## Computed values for films that contain phosphorus: ionisation energy, band gap and electron affinity

Calculations with revPBE in GPAW give the ionisation energy, band gap and electron affinity for each of the 13 films that contain phosphorus in the table. The geometry of each crystal was taken from a previous relaxation with PBEsol.

```
crystal           crystal structure    film  ionisation energy (eV)  band gap (eV)  electron affinity (eV)
Zn2PI(11-20)                    R3m   8.1 Å                     5.3          2.060                     3.2
In2AsP(11-20)                  P3m1   4.2 Å                     5.2          1.973                     3.3
Ga5As3P2(010)                    Cm   3.9 Å                     5.2          1.771                     3.4
Ga2AsP(11-20)                  P3m1   7.8 Å                     5.2          1.651                     3.6
CdSiP2(11-20)                   R3m   3.9 Å                     5.5          1.385                     4.1
GaP(110)                zinc blende   7.7 Å                     5.3          1.308                     3.9
InBAsP(11-20)                  P3m1   3.7 Å                     5.1          1.098                     4.0
Ga2InP3(010)                   Imm2  17.7 Å                     5.2          0.939                     4.3
In3SbP2(11-20)                 P3m1   6.5 Å                     4.8          0.533                     4.3
Al2GaP3(11-20)                 P3m1   5.8 Å                     5.4          0.435                     5.0
Al3Ga2AsP4(010)                  Cm   5.8 Å                     5.3          0.428                     4.9
Ga2InSbP2(11-20)               P3m1   6.1 Å                     4.8          0.263                     4.5
Al3SbAsP(010)                    Cm   6.1 Å                     5.1          0.187                     4.9
```

The band gap ranges from 0.187 eV for Al3SbAsP(010) to 2.060 eV for Zn2PI(11-20). There is a general trend in the table. When the electron affinity is larger, the band gap is in most cases smaller. The trend does not hold for Al2GaP3(11-20) and Ga2InSbP2(11-20). Although Al2GaP3(11-20) has the larger electron affinity, 5.0 eV compared with 4.5 eV, its band gap of 0.435 eV is larger than that of Ga2InSbP2(11-20), 0.263 eV.